**Crystals that contain mercury: density and volume per atom**

We take 9 crystals that contain mercury and compare their density and volume per atom, calculated with PBEsol using GPAW 26.7.0.

```
crystal   structure  density (g/cm³)  volume per atom (Å³)
GaHg2         P-62m            11.92                21.866
Ag2HgSn       F-43m            10.98                20.220
HgSiSb2      P4/mmm             8.37                23.424
MnGa2Hg2       Fmmm            10.00                19.782
Cd3HgSe4         Cm             6.27                28.284
SrHgN      P4_2/mmc             7.84                21.334
HgMo4Pb        C2/m            12.70                17.246
Cd3HgSe4         Pm             6.26                28.292
MgHg3Te4      I-42m             6.90                34.203
```

Looking at volume per atom, the range runs from 17.246 Å³ for HgMo4Pb up to 34.203 Å³ for MgHg3Te4. Volume per atom and density roughly move against each other: where the volume per atom is larger, the density is mostly lower. Take GaHg2 and MnGa2Hg2: the volume per atom is larger for GaHg2 (21.866 Å³ against 19.782 Å³), but the density is higher (11.92 g/cm³ against 10.00 g/cm³). Take the ratio that defines density, mean atomic mass over volume per atom. GaHg2 has the larger volume, but its mean atomic mass is 157 u, against 119 u for MnGa2Hg2. That is why GaHg2 comes out as the denser crystal.